Here we look at 7 point defects in crystals that contain oxygen. Their change in volume per atom and distance to the site's neighbours were calculated with LDA+U, using SIESTA 5.4.2, and are given in the table.

```
crystal    crystal structure                      defect  change in volume (%)  mean distance to neighbours (Å)
TaVO5                   Pmm2                        5% N                −1.406                            1.681
Zn3CdO4                   Pm  Cu-doped, cell of 32 atoms                −2.169                            1.951
ZnO                   P6_3mc                    6.25% Cu                −0.160                            1.962
MgZn4O5                 Imm2                      25% Fe                 1.156                            1.986
Zr2HfTiO8                 Pm   N-doped, cell of 24 atoms                −0.064                            2.014
Sr2ZrTiO6               I4/m                     4.17% N                 0.535                            2.031
GaCuO2              P6_3/mmc                     6.25% F                 2.124                            2.070
```

- Crystals with a larger change in volume per atom mostly also have a larger distance to the site's neighbours.
- TaVO5 with 5% N and Cu-doped Zn3CdO4 depart from this pattern. The change in volume per atom is larger for TaVO5 with 5% N (−1.406 %) than for Cu-doped Zn3CdO4 (−2.169 %), yet the distance to the site's neighbours of TaVO5 with 5% N, at 1.681 Å, is smaller than the 1.951 Å found for Cu-doped Zn3CdO4.
- Looking at the change in volume per atom, the two ends are GaCuO2 with 6.25% F (2.124 %) and Cu-doped Zn3CdO4 (−2.169 %).